Calculated lattice parameter c and density of crystals of space group P-62m that contain ruthenium

The table lists the lattice parameter c and density of 10 crystals of space group P-62m that contain ruthenium, calculated with MACE-MPA-0 in MACE 0.3.16.

| crystal | c (Å) | density (g/cm³) |
|---|---|---|
| Ta2RuN3 | 2.8632 | 12.639 |
| HfRuB | 3.3300 | 12.169 |
| PdRuSi | 3.5923 | 9.291 |
| TiRuP | 3.6832 | 7.241 |
| MnRuAs | 3.7201 | 8.545 |
| HfRuP | 3.7440 | 11.469 |
| Ru6Si2Ge | 3.9039 | 9.746 |
| Zr3VRu3Si2 | 3.9464 | 7.692 |
| CoRu2 | 4.1800 | 11.210 |
| PtRu2 | 4.3859 | 15.438 |

The data give no clear trend of lattice parameter c with density. The lattice parameter c ranges from 2.8632 Å for Ta2RuN3 to 4.3859 Å for PtRu2.